### Computed band gap, electron affinity and ionisation energy of films with (010) faces

For each of 8 films with (010) faces, the band gap, electron affinity and ionisation energy were calculated with PBEsol in VASP and entered in the table below. The crystal structures had been relaxed beforehand with r2SCAN.

```
crystal          crystal structure    film  band gap (eV)  electron affinity (eV)  ionisation energy (eV)
Sc2InN3(010)                  Immm   9.2 Å            1.1                   2.971                   4.104
Pb5Se2S3(010)                 Immm   9.2 Å            0.9                   3.688                   4.550
Al2GaAs3(010)                 Imm2  18.3 Å            0.9                   4.258                   5.159
AlBN2(010)                  Pmc2_1  10.1 Å            2.2                   3.124                   5.316
Al6SbAs3P2(010)                 Cm   6.1 Å            0.9                   4.461                   5.338
B4PN3(010)                      Cm   6.8 Å            1.1                   4.571                   5.690
HfTiS4(010)                     Pc  18.6 Å            0.6                   5.354                   6.004
CaCl2(010)                    Pnnm  13.0 Å            5.3                   2.523                   7.782
```

CaCl2(010) shows the largest band gap in the table (5.3 eV), HfTiS4(010) the smallest (0.6 eV). On the whole, the band gap is smaller where the electron affinity is larger. B4PN3(010) and Pb5Se2S3(010) do not fit the pattern. With 4.571 eV, B4PN3(010) has a larger electron affinity than Pb5Se2S3(010) with 3.688 eV, yet the band gap of B4PN3(010) (1.1 eV) is larger than that of Pb5Se2S3(010) (0.9 eV).